In the table, 11 films with (001) faces that contain zinc appear with their density of states near the Fermi level and work function. Each value was calculated with PBE in GPAW 26.7.0.

```
crystal         crystal structure                     film  DOS within 0.2 eV of the Fermi level (states/eV per atom)  work function (eV)
BaZn2(001)                   Imma                    8.2 Å                                                       0.79                2.71
MgZn(001)                    C2/m                   13.8 Å                                                       0.36                3.69
Mg2Zn(001)                      –  10 Å, Mg at the surface                                                       0.35                3.83
Zn2Cd3(001)                     –  11 Å, Zn at the surface                                                       0.45                4.19
ZnGa3Au4(001)                   –  13 Å, Zn at the surface                                                       0.32                4.22
Zn2InTe3(001)                   –   9 Å, Zn at the surface                                                       0.34                4.39
Zn2Cu3(001)                  Immm                   13.3 Å                                                       0.28                4.41
Sc3Zn2Ag4(001)                  –  14 Å, Zn at the surface                                                       0.75                4.46
Mg2ZnCuO4(001)                  –   9 Å, Cu at the surface                                                       0.28                4.80
ZnCuS4(001)                P2_1/c                    8.9 Å                                                       0.42                5.25
MgZnCuO3(001)                   –   9 Å, Cu at the surface                                                       0.75                5.69
```

At one end of the range stood MgZnCuO3(001), with a work function of 5.69 eV, the largest work function in the table. At the other end stood BaZn2(001), with 2.71 eV. We found no clear connection between density of states near the Fermi level and work function among these crystals. Averaged over the 4 crystals that contain copper, the work function was 5.04 eV. The remaining crystals averaged 3.93 eV.